Overview of maximum atomic spin moment and gap between filled and empty levels in germanium-doped crystals

This table collects 11 germanium-doped crystals. Their maximum atomic spin moment and gap between filled and empty levels were calculated with CP2K at the LDA level. Structure relaxation was done in an earlier step, using r2SCAN.

```
crystal,crystal structure,defect,max. spin moment of an atom (μB),gap between filled and empty levels (eV)
BN,–,"Ge-doped, sheet, cell of 32 atoms",0.649,0.916
P,–,"Ge-doped, sheet, cell of 32 atoms",0.443,0.373
ScAlO3,R3c,"Ge-doped, cell of 40 atoms",0.538,0.225
CdS,wurtzite,"Ge-doped, cell of 48 atoms",1.040,0.188
Al2O3,C2/m,"Ge-doped, cell of 30 atoms",0.586,0.076
ZnAlGaSe4,I-4,"Ge-doped, cell of 35 atoms",0.167,0.045
AlBN2,P3m1,"Ge-doped, cell of 36 atoms",0.404,0.025
CaO,rock salt,"Ge-doped, cell of 54 atoms",1.329,0.000
MgCN2,R-3m,"Ge-doped, cell of 64 atoms",0.583,0.000
AlN,wurtzite,"Ge-doped, cell of 48 atoms",0.501,0.000
Ga2CdSe4,I-4,"Ge-doped, cell of 35 atoms",0.166,0.000
```

In this table, gap between filled and empty levels and maximum atomic spin moment do not appear to be related in any clear way.